For 8 crystals with the half-Heusler structure, the Young's modulus and lattice parameter a were calculated with SevenNet-l3i5+D3(BJ) using SevenNet 0.13.0, and the results are collected below. Keep in mind that the mean atomic mass comes straight from the formula, not from the calculations.

| crystal | Young's modulus (GPa) | mean atomic mass (u) | a (Å) |
|---|---|---|---|
| NbRhPb | 27.07 | 134 | 6.237 |
| ScPdAs | 46.82 | 75 | 6.119 |
| YPdSb | 92.75 | 106 | 6.528 |
| NbRhGe | 94.01 | 89 | 5.938 |
| HfRhBi | 97.51 | 163 | 6.366 |
| YNiSb | 101.87 | 90 | 6.290 |
| YPtSb | 107.82 | 135 | 6.546 |
| NbRhSi | 128.99 | 75 | 5.841 |

- In this table, the mean atomic mass and the Young's modulus show no clear relation.
- The Young's modulus ranges from 27.07 GPa for NbRhPb up to 128.99 GPa for NbRhSi.
- NbRhPb and YPtSb have nearly the same mean atomic mass (134 u and 135 u) but clearly different Young's moduli (27.07 GPa and 107.82 GPa).
- The series YNiSb 101.87 GPa, YPdSb 92.75 GPa, YPtSb 107.82 GPa shows no steady trend in the Young's modulus down the group.